## Films with (001) faces that contain oxygen: calculated band gap and ionisation energy

The following table reports calculated values of the band gap and ionisation energy for 8 films with (001) faces that contain oxygen, obtained at the LAK level in VASP. Structural relaxation preceded the calculations and was performed with r2SCAN.

```
crystal      crystal structure    film  band gap (eV)  ionisation energy (eV)
Hf2N2O(001)               C2/c   4.8 Å           0.54                     2.8
SnO2(001)                Fd-3m  11.2 Å           1.65                     6.5
HfO2(001)             P4_2/mnm   4.8 Å           2.85                     5.1
BaO2(001)               I4/mmm   6.8 Å           3.09                     4.7
CaMoO4(001)             I4_1/a  11.3 Å           3.80                     7.8
BaGeO3(001)         P2_12_12_1   6.4 Å           4.19                     5.5
ZrGeO4(001)             I4_1/a  10.5 Å           4.67                     7.9
YAsO4(001)              I4_1/a  11.1 Å           4.70                     7.8
```

The ionisation energy spans the range from 2.8 eV for Hf2N2O(001) to 7.9 eV for ZrGeO4(001). In most of these crystals a higher ionisation energy is matched by a larger band gap, although this holds as a tendency rather than a rule. One departure from the trend concerns SnO2(001) and BaO2(001). Although the ionisation energy of SnO2(001) is higher, at 6.5 eV compared with 4.7 eV, its band gap is smaller, 1.65 eV against 3.09 eV.